**Young's modulus, Debye temperature and refractive index in crystals that contain sulfur, computed values**

Here you find calculated Young's modulus, Debye temperature and refractive index for 6 crystals that contain sulfur. The method is PBEsol, and the program is the unnamed code.

<table>
<tr><th>crystal</th><th>Young's modulus (GPa)</th><th>elastic Debye temperature (K)</th><th>long-wavelength refractive index</th></tr>
<tr><td>NaInS2 (Pna2_1)</td><td>26</td><td>196.79</td><td>2.1</td></tr>
<tr><td>Mg3TeSeS (P3m1)</td><td>38</td><td>232.31</td><td>2.2</td></tr>
<tr><td>Li2MgSiSe3S (Cm)</td><td>41</td><td>264.02</td><td>2.2</td></tr>
<tr><td>GaAgSnS4 (I-4)</td><td>44</td><td>231.78</td><td>2.7</td></tr>
<tr><td>Mg2Cd2SeS3 (Cm)</td><td>45</td><td>240.52</td><td>2.3</td></tr>
<tr><td>Sr2MgS3 (P-3m1)</td><td>85</td><td>358.47</td><td>2.3</td></tr>
</table>

Sr2MgS3 has the highest Debye temperature in the table, with 358.47 K. NaInS2 has the lowest Debye temperature, with 196.79 K. As a rule, a higher Young's modulus comes with a higher Debye temperature. There may be exceptions. The trend is not strict. For GaAgSnS4 the Young's modulus is 44 GPa, for Mg3TeSeS it is 38 GPa. So GaAgSnS4 has the higher Young's modulus. But the Debye temperature of GaAgSnS4 (231.78 K) is lower than that of Mg3TeSeS (232.31 K).